Point defects in crystals that contain scandium: defect formation energy and outward shift of the neighbours

Below, the table shows the defect formation energy and outward shift of the neighbours of 15 point defects in crystals that contain scandium, as we calculate them with MACE-MPA-0+D3(BJ) in MACE 0.3.16.

\begin{tabular}{lrrrr}
\hline
crystal & crystal structure & defect & defect formation energy (eV) & mean outward shift of neighbours (Å) \\
\hline
ScInN2 & P3m1 & Sc-on-In antisite, cell of 36 atoms & -3.691 & -0.08 \\
ScNbGe2O8 & I-4 & Nb-on-Ge antisite (site 2 of 2), cell of 24 atoms & -2.799 & 0.11 \\
Sc2AlGaO6 & R3 & Al-on-Ga antisite, cell of 40 atoms & -2.787 & -0.06 \\
YScAlN3 & P3m1 & Y-on-Sc antisite, cell of 24 atoms & 0.954 & 0.06 \\
YSc2AlO6 & Cm & Al-on-Sc antisite (site 2 of 2), cell of 30 atoms & 1.543 & -0.08 \\
YScNb2O8 & P2 & Y-on-Nb antisite (6-fold site), cell of 24 atoms & 2.232 & 0.26 \\
Sc3InN4 & I4/mmm & N vacancy (next to 2 In and 4 Sc), cell of 31 atoms & 2.295 & 0.04 \\
ScAlCl6 & R3 & Al-on-Sc antisite, cell of 32 atoms & 2.478 & -0.15 \\
Sc2TeSe2 & R3m & Se vacancy (3-fold site), −1\% biaxial strain in the (0001) plane, cell of 34 atoms & 3.265 & 0.26 \\
ScNbPb2O6 & Amm2 & O vacancy (next to 2 Sc), cell of 29 atoms & 4.611 & 0.15 \\
Sc4SnO8 & C2/m & O vacancy (next to 1 Sc and 2 Sn), cell of 25 atoms & 5.055 & -0.08 \\
CuScO2 & P6\_3/mmc & O vacancy, cell of 31 atoms & 5.545 & -0.31 \\
Sc2TaNbO8 & P2 & O vacancy (site 3 of 4), cell of 23 atoms & 6.538 & 0.13 \\
LuScTa2O8 & P2 & O vacancy (next to 1 Lu, 1 Sc and 1 Ta), cell of 23 atoms & 6.866 & 0.10 \\
ScAlO3 & C2/m & Al vacancy, cell of 29 atoms & 11.435 & 0.18 \\
\hline
\end{tabular}

For this set of crystals, knowing the outward shift of the neighbours tells us little about the defect formation energy. For the outward shift of the neighbours, we find a mean of 0.16 Å among the 4 crystals that contain niobium and a mean of -0.01 Å among the others.